Crystals that contain nickel and their computed formation energy and volume per atom

These are my PBE results from VASP for 9 crystals that contain nickel, listing the formation energy and volume per atom of each.

| crystal | structure | formation energy (eV/atom) | volume per atom (Å³) |
|---|---|---|---|
| La2ZnNiS6 | R-3 | -1.166 | 20.01 |
| BaNi9P5 | P6_3/mmc | -0.681 | 13.31 |
| ErGa2NiAu | P4/nmm | -0.583 | 17.84 |
| Ba3Li2Ni2Sn8 | C2/m | -0.486 | 26.52 |
| Lu4Ni13B4 | Cmmm | -0.397 | 13.04 |
| DyNi2As4 | Fddd | -0.351 | 19.41 |
| MnFeNi5Pt | Imma | -0.155 | 11.97 |
| NiCu | I4_1/amd | 0.034 | 11.36 |
| Ni2CuW | Heusler | 0.118 | 12.30 |

The formation energy ranges from -1.166 eV/atom for La2ZnNiS6 up to 0.118 eV/atom for Ni2CuW. As a rough trend, the entries with a larger volume per atom have a lower formation energy. It doesn't hold for every pair. For Ba3Li2Ni2Sn8 I get a volume per atom of 26.52 Å³ and a formation energy of -0.486 eV/atom, for BaNi9P5 a volume per atom of 13.31 Å³ and a formation energy of -0.681 eV/atom, so Ba3Li2Ni2Sn8 has the larger volume per atom but its formation energy is higher. Keep in mind that PBE tends to overestimate volumes a little, which makes the densities slightly too low.